For 12 films with (10-10) faces, the band gap, ionisation energy and mean nearest-neighbour distance were calculated with PBE using VASP, and the values are given below.

```
crystal	crystal structure	film	band gap (eV)	ionisation energy (eV)	mean nearest-neighbour distance (Å)
GaAlN2(10-10)	R-3m	4.3 Å	0.149	3.9	1.84
Sc2GaN3(10-10)	P-3m1	8.2 Å	0.804	4.2	2.04
AlSb(10-10)	wurtzite	3.8 Å	1.809	5.2	2.66
MgO(10-10)	P6_3/mmc	18.3 Å	3.063	5.2	2.02
In2AsP(10-10)	–	8 Å, P at the surface	0.982	5.3	2.56
AlN(10-10)	wurtzite	5.4 Å	2.514	5.6	1.80
Li4ICl3(10-10)	–	14 Å, I at the surface	3.489	5.7	2.41
BN(10-10)	wurtzite	4.4 Å	4.532	5.8	1.42
Al4GaN5(10-10)	–	14 Å, Ga at the surface	2.436	5.9	1.87
CdS(10-10)	wurtzite	10.9 Å	1.453	6.0	2.51
SiO2(10-10)	R32	4.6 Å	3.679	7.1	1.62
Rb2SnF6(10-10)	P-3m1	5.4 Å	5.197	7.1	2.22
```

A tendency is seen for the band gap to rise with the ionisation energy: a higher ionisation energy mostly goes with a larger band gap. One exception is given by CdS(10-10), whose ionisation energy (6.0 eV) is higher than that of MgO(10-10) (5.2 eV) while its band gap (1.453 eV) is smaller than that of MgO(10-10) (3.063 eV). A deviation of the same kind is observed for Al4GaN5(10-10) relative to Li4ICl3(10-10). The ionisation energy of Al4GaN5(10-10) is higher, at 5.9 eV against 5.7 eV, but a smaller band gap is obtained for it (2.436 eV against 3.489 eV). Averaged over the 3 crystals that contain gallium, the ionisation energy is 4.7 eV, while the remaining crystals average 5.9 eV. The ionisation energy is nearly the same for BN(10-10) (5.8 eV) and Al4GaN5(10-10) (5.9 eV), but the band gap differs clearly: 4.532 eV against 2.436 eV.